## Density of states near the Fermi level, maximum atomic spin moment and work function of films that contain iron

The workflow computed density of states near the Fermi level, maximum atomic spin moment and work function for 9 films that contain iron. It used RPBE as the method and SIESTA 5.4.2 as the program. The results are collected in the following table. The crystal structures were relaxed beforehand with PBEsol.

| crystal | crystal structure | film | DOS within 0.2 eV of the Fermi level (states/eV per atom) | max. spin moment of an atom (μB) | work function (eV) |
|---|---|---|---|---|---|
| MnFePdSi(110) | F-43m | 4.1 Å | 0.8 | 3.91 | 4.1 |
| Mn2Fe2Co(100) | C2/m | 5.7 Å | 1.2 | 3.42 | 3.6 |
| FeRh(110) | CsCl type | 8.4 Å | 0.8 | 3.24 | 4.4 |
| FeNi(11-20) | WC type | 4.9 Å | 1.0 | 3.09 | 3.8 |
| FeCo(110) | – | 8 Å, Fe at the surface | 0.6 | 2.90 | 4.5 |
| Fe2Co(010) | Fmmm | 9.9 Å | 0.7 | 2.74 | 4.5 |
| GaFeCo2(110) | – | 8 Å, Ga at the surface | 0.5 | 2.74 | 4.4 |
| Mn2Fe3(001) | Fmmm | 9.9 Å | 1.3 | 2.38 | 4.5 |
| FeNiB2(110) | Amm2 | 6.2 Å | 0.5 | 1.32 | 5.1 |

The maximum atomic spin moment and the work function mostly move in opposite directions. Where the maximum atomic spin moment is larger, the work function is usually smaller. Compare FeCo(110) with GaFeCo2(110). The maximum atomic spin moment is 2.90 μB for FeCo(110) and 2.74 μB for GaFeCo2(110), so it is larger for FeCo(110). The work function is 4.5 eV for FeCo(110) and 4.4 eV for GaFeCo2(110), which is larger for FeCo(110).